Here we compare 6 films that contain oxygen by their band gap, ionisation energy and electron affinity. All values come from calculations with vdW-DF-C09 in SIESTA. Before these calculations, the crystal structures were relaxed with HSE06.

```
crystal           crystal structure   film  band gap (eV)  ionisation energy (eV)  electron affinity (eV)
Ba4P2O(110)                    Cmce  6.5 Å          1.209                    1.73                     0.5
CaWO4(101)                   I4_1/a  9.5 Å          4.420                    5.94                     1.5
La2MgHfO6(11-20)                R-3  5.7 Å          3.783                    5.42                     1.6
Ca2PtO4(100)                   Pbam  8.6 Å          0.449                    3.91                     3.5
TiO2(110)                      Pbcn  3.5 Å          3.244                    7.52                     4.3
ZnGeO3(100)                    Pnma  7.6 Å          1.555                    6.50                     4.9
```

Of all entries, TiO2(110) has the highest ionisation energy, at 7.52 eV, and Ba4P2O(110) the lowest ionisation energy, at 1.73 eV. As a rule, the electron affinity is larger where the ionisation energy is higher. Compare CaWO4(101) with Ca2PtO4(100): the ionisation energy is 5.94 eV for CaWO4(101) and 3.91 eV for Ca2PtO4(100), while the electron affinity is 1.5 eV and 3.5 eV. So the crystal with the higher ionisation energy here has the smaller electron affinity.